Defect formation energy and gap between filled and empty levels in selenium vacancies

Here we look at 10 selenium vacancies. The table shows their defect formation energy and gap between filled and empty levels. We calculated these values with PBEsol, using VASP 6.6.1.

```
crystal,crystal structure,defect,defect formation energy (eV),gap between filled and empty levels (eV)
Zn4SeS3,P3m1,"Se vacancy, cell of 31 atoms",3.30,1.322
In2CdSe4,P-42m,"Se vacancy, cell of 27 atoms",2.02,1.185
Al4TeSeS2,–,"Se vacancy, sheet, cell of 31 atoms",3.30,1.171
Mg4TeSeS2,Cmmm,"Se vacancy, cell of 31 atoms",3.67,0.660
YHSe,P-6m2,"Se vacancy, cell of 23 atoms",4.20,0.601
MnBi2Se4,C2/m,"Se vacancy (site 3 of 4), cell of 27 atoms",1.86,0.106
ZnCr2Se2O2,Cm,"Se vacancy (site 1 of 3), cell of 27 atoms",2.69,0.043
PdSeS,P2_1/c,"Se vacancy, cell of 23 atoms",1.66,0.000
ZnHg4Se5,R3m,"Se vacancy (site 3 of 5), cell of 29 atoms",1.54,0.000
Sn4Se3S5,Cm,"Se vacancy (site 2 of 2), cell of 23 atoms",1.38,0.000
```

There is a tendency in the table. Crystals with a higher defect formation energy generally show a larger gap between filled and empty levels. It holds for most crystals, but not necessarily for all. Not every crystal follows this trend. Compare the Se vacancy in YHSe with the Se vacancy in In2CdSe4. The Se vacancy in YHSe has the higher defect formation energy of the two, 4.20 eV against 2.02 eV. Yet its gap between filled and empty levels is smaller, 0.601 eV against 1.185 eV. Let us start with the defect formation energy. The Se vacancy in YHSe has the highest defect formation energy in the table, at 4.20 eV. The Se vacancy in Sn4Se3S5 has the lowest, at 1.38 eV.